# Vanadium-doped crystals that contain oxygen compared by gap between filled and empty levels and maximum atomic spin moment

What this table holds is the gap between filled and empty levels and maximum atomic spin moment of 11 vanadium-doped crystals that contain oxygen. None of it is measured: every value comes from PBEsol calculations run in GPAW 26.7.0.

```json
[
  {"crystal": "Zr2HfTiO8", "crystal structure": "I-4", "defect": "V-doped, cell of 48 atoms", "gap between filled and empty levels (eV)": 0.00, "max. spin moment of an atom (μB)": 0.894},
  {"crystal": "K2WO4", "crystal structure": "C2/m", "defect": "V-doped, cell of 28 atoms", "gap between filled and empty levels (eV)": 0.07, "max. spin moment of an atom (μB)": 0.192},
  {"crystal": "Ni3TeO6", "crystal structure": "R3", "defect": "V-doped, cell of 40 atoms", "gap between filled and empty levels (eV)": 0.00, "max. spin moment of an atom (μB)": 1.483},
  {"crystal": "TeSO6", "crystal structure": "R-3", "defect": "V-doped, cell of 32 atoms", "gap between filled and empty levels (eV)": 0.00, "max. spin moment of an atom (μB)": 0.077},
  {"crystal": "Si2SnO6", "crystal structure": "C2", "defect": "V-doped, cell of 36 atoms", "gap between filled and empty levels (eV)": 0.06, "max. spin moment of an atom (μB)": 0.886},
  {"crystal": "Hf2SiGeO8", "crystal structure": "I-4", "defect": "V-doped, cell of 24 atoms", "gap between filled and empty levels (eV)": 0.65, "max. spin moment of an atom (μB)": 0.995},
  {"crystal": "Rb2MoO4", "crystal structure": "C2/m", "defect": "V-doped, cell of 28 atoms", "gap between filled and empty levels (eV)": 0.03, "max. spin moment of an atom (μB)": 0.201},
  {"crystal": "Zr3GeO8", "crystal structure": "I-42m", "defect": "V-doped, cell of 24 atoms", "gap between filled and empty levels (eV)": 0.52, "max. spin moment of an atom (μB)": 1.007},
  {"crystal": "HfGeO4", "crystal structure": "Pmn2_1", "defect": "V-doped, cell of 24 atoms", "gap between filled and empty levels (eV)": 0.04, "max. spin moment of an atom (μB)": 0.899},
  {"crystal": "Sc2ZnSnO6", "crystal structure": "R3", "defect": "V-doped, cell of 40 atoms", "gap between filled and empty levels (eV)": 0.00, "max. spin moment of an atom (μB)": 0.904},
  {"crystal": "BaTiO3", "crystal structure": "R3m", "defect": "V-doped, cell of 35 atoms", "gap between filled and empty levels (eV)": 0.00, "max. spin moment of an atom (μB)": 0.661}
]
```

Of the crystals here, 3 contain germanium. Their mean gap between filled and empty levels is 0.40 eV, against 0.02 eV for the others. If you try to line up the maximum atomic spin moments against the gaps between filled and empty levels, no clear pattern comes out for these crystals.